This table covers 15 crystals that contain aluminium. Their band gaps were calculated with B3LYP using VASP 6.6.1. The crystal structures had been relaxed with PBEsol before these calculations. The column of mean atomic masses is taken from the formulas and not from the calculations.

```
crystal        structure  mean atomic mass (u)  band gap (eV)
Sc2Al2GaSb5           Cm                 82.24            1.8
AlIn3As4            P3m1                 83.89            1.2
ScAlIn2O6             R3                 39.76            4.9
AlIn3N4             P3m1                 53.43            1.8
Sc2AlInN4           P2/m                 35.97            3.0
AlCuW2O8            C2/c                 48.85            2.1
GaAl3N4               Cm                 25.84            5.4
Al4AsP3             Amm2                 34.47            2.7
ScAlN2            P4/mmm                 24.99            2.3
AlSbAsP           Pmn2_1                 63.66            0.0
AlInAsP           Pmn2_1                 61.92            2.1
AlGaAsP           Pmc2_1                 50.65            2.4
Y2ScAlO6          P4/mmm                 34.57            4.3
Sc6Al3Ga2BN12       P31m                 27.88            3.9
AlInAs2            P-4m2                 72.91            1.8
```

In most cases, a crystal whose band gap is larger has a lower mean atomic mass. Against the trend, ScAlIn2O6 combines a larger band gap than ScAlN2 (4.9 eV versus 2.3 eV) with a higher mean atomic mass (39.76 u versus 24.99 u). Averaged over the 6 crystals that contain arsenic, the band gap is 1.7 eV, against 3.3 eV for the rest. In this set the band gap is largest for GaAl3N4 (5.4 eV) and smallest for AlSbAsP (0.0 eV).